## Effective electron mass, onset of strong absorption and effective hole mass of crystals that contain silicon

For 6 crystals that contain silicon, the effective electron mass, onset of strong absorption and effective hole mass were calculated with HSE06 using VASP. The values are given below.

```
crystal             electron mass (mₑ)  onset of absorption above 10 per μm (eV)  hole mass (mₑ)
CdCu2SiTe4 (I-42m)                 0.1                                     2.256           0.226
MgSiP2 (I-42d)                     0.3                                     3.553           0.355
SiC (zinc blende)                  0.3                                     5.904           0.465
ZnSiN2 (Pna2_1)                    0.3                                     6.210           1.079
Si5SnN8 (Pm)                       0.5                                     5.900           1.136
MgSiO3 (R-3)                       0.4                                     8.835           2.126
```

- The lowest onset of strong absorption is obtained for CdCu2SiTe4 (2.256 eV) and the highest onset of strong absorption for MgSiO3 (8.835 eV).
- A larger effective hole mass mostly goes together with a higher onset of strong absorption in this table.
- An exception is found for Si5SnN8 and SiC: Si5SnN8 has the larger effective hole mass of the two (1.136 mₑ against 0.465 mₑ), yet its onset of strong absorption is lower (5.900 eV against 5.904 eV).